Data memo: mean nearest-neighbour distance and density of crystals that contain gallium

Calculations with PBEsol in VASP 6.6.1 gave the mean nearest-neighbour distance and density shown below for 11 crystals that contain gallium. Unlike the other columns, the mean atomic mass is fixed by the formula alone.

```
crystal     structure  mean nearest-neighbour distance (Å)  density (g/cm³)  mean atomic mass (u)
Ga2HgSe2         R-3m                               2.6974             6.30                 99.60
GaIn6As5N2        R3m                               2.3980             5.86                 82.95
GaB3Sb4         P-43m                               2.3439             6.01                 73.65
GaCd2AuO4        Aem2                               1.9930             7.73                 69.44
CaGa4            Fmmm                               2.6613             5.40                 63.79
TiGa2          P6/mmm                               2.5948             6.79                 62.44
Ga6As3P2N        P3m1                               2.2893             5.01                 59.92
AlGa3Pb2O8         P1                               1.8785             6.22                 55.61
AlGa2As2N          Pm                               2.1598             5.06                 55.05
GaSbN2           R-3m                               2.2475             7.44                 54.87
ScAl2GaO6        Pmma                               1.8765             4.69                 26.46
```

The extremes of mean nearest-neighbour distance are 2.6974 Å for Ga2HgSe2 and 1.8765 Å for ScAl2GaO6. Sorting by mean nearest-neighbour distance shows a tendency: a larger mean nearest-neighbour distance is usually paired with a higher mean atomic mass. Ga6As3P2N departs from the tendency relative to GaCd2AuO4: a larger mean nearest-neighbour distance (2.2893 Å against 1.9930 Å) with a lower mean atomic mass (59.92 u against 69.44 u).